This table lists the maximum zone-centre phonon frequency without LO shift, mean nearest-neighbour distance and minimum optical phonon frequency of 6 crystals that contain iron, as calculated with PBE in SIESTA.

```json
[
  {"crystal": "CaFeH3 (cubic perovskite)", "max. phonon at Γ, no LO shift (cm⁻¹)": 1348.8, "mean nearest-neighbour distance (Å)": 1.91, "min. optical phonon at Γ (cm⁻¹)": 239.11},
  {"crystal": "FePd (P4/mmm)", "max. phonon at Γ, no LO shift (cm⁻¹)": 214.6, "mean nearest-neighbour distance (Å)": 2.69, "min. optical phonon at Γ (cm⁻¹)": 173.42},
  {"crystal": "FeSiAs (half-Heusler)", "max. phonon at Γ, no LO shift (cm⁻¹)": 258.3, "mean nearest-neighbour distance (Å)": 2.42, "min. optical phonon at Γ (cm⁻¹)": 171.32},
  {"crystal": "FeNi2Sn3 (Cmmm)", "max. phonon at Γ, no LO shift (cm⁻¹)": 261.4, "mean nearest-neighbour distance (Å)": 2.61, "min. optical phonon at Γ (cm⁻¹)": 89.20},
  {"crystal": "ScNbFe2Mo2 (Imm2)", "max. phonon at Γ, no LO shift (cm⁻¹)": 348.5, "mean nearest-neighbour distance (Å)": 2.64, "min. optical phonon at Γ (cm⁻¹)": 88.95},
  {"crystal": "LiFeH4 (Cmmm)", "max. phonon at Γ, no LO shift (cm⁻¹)": 1965.8, "mean nearest-neighbour distance (Å)": 1.64, "min. optical phonon at Γ (cm⁻¹)": -558.13}
]
```

Crystals with a larger mean nearest-neighbour distance mostly have a lower maximum zone-centre phonon frequency without LO shift. Not every pair follows this. For ScNbFe2Mo2, the mean nearest-neighbour distance is larger than for FeSiAs (2.64 Å against 2.42 Å), but the maximum zone-centre phonon frequency without LO shift is higher (348.5 cm⁻¹ against 258.3 cm⁻¹). With 2.69 Å, FePd has the largest mean nearest-neighbour distance listed, while LiFeH4 has the smallest at 1.64 Å.

As is usual for phonon tables, imaginary frequencies appear with a negative sign. A structure with such a frequency is not stable in this form.